Band gap and electron affinity of films that contain scandium

For 10 films that contain scandium, the band gap and electron affinity below were calculated with HSE06 in VASP. Structure relaxation was done separately, with r2SCAN.

```
crystal          crystal structure    film  band gap (eV)  electron affinity (eV)
ScN(110)               zinc blende   6.8 Å           2.39                   1.809
YScN2(100)                  P4/nmm   6.7 Å           1.81                   1.871
Sc2AlIn3N6(010)               C2/m  14.4 Å           1.24                   3.087
Sc4InN5(010)                  Immm   9.0 Å           1.84                   2.569
ScAlN2(110)                 P4/mmm  15.0 Å           2.27                   1.973
MgSc2GeO6(010)              P2_1/c   8.0 Å           4.53                   2.813
ScInO3(11-20)                  R3m   5.1 Å           3.35                   3.543
ScOF(010)                   P2_1/c   7.7 Å           3.54                   1.175
YScInN3(010)                  Imm2   7.1 Å           2.32                   2.070
ScTaO4(010)                    P-1  10.2 Å           3.40                   1.174
```

The electron affinity is largest for ScInO3(11-20) (3.543 eV) and smallest for ScTaO4(010) (1.174 eV). There is no evident relation between electron affinity and band gap in these data. The electron affinity averages 2.817 eV over the 4 crystals that contain indium and 1.802 eV over all others.